The density and volume per atom reported here for 10 crystals that contain silicon are calculated values. I obtained them with r2SCAN, as implemented in VASP 6.6.1, and list them in the table. The mean atomic mass column requires no calculation, as it is determined by the formula of each crystal.

```
crystal,density (g/cm³),mean atomic mass (u),volume per atom (Å³)
LiAlSi (half-Heusler),1.995,20.7,17.2
Si13Sn (R3),2.738,34.6,21.0
Si11Ge3 (Imm2),3.026,37.6,20.7
Si2GeC (Cmm2),3.886,35.2,15.0
ZrSiC2 (P6_3mc),4.444,35.8,13.4
TiNbSi4 (Pmma),4.816,42.2,14.5
Si2Ge5C3 (Cm),5.373,45.5,14.1
Ti2SiGe3 (C222_1),6.154,57.0,15.4
SiGePb4 (P4/mmm),8.560,154.9,30.1
HfWSi (P3m1),12.173,130.1,17.8
```

I observe a general tendency for the density to be higher in crystals whose mean atomic mass is higher, with some exceptions. An exception is Si11Ge3: its mean atomic mass of 37.6 u is higher than that of Si2GeC (35.2 u), but its density is lower, 3.026 g/cm³ compared with 3.886 g/cm³. Si11Ge3 has heavier atoms than Si2GeC and is nevertheless less dense. This is because each atom of Si11Ge3 occupies 20.7 Å³, compared with 15.0 Å³ in Si2GeC, which more than offsets the higher mass.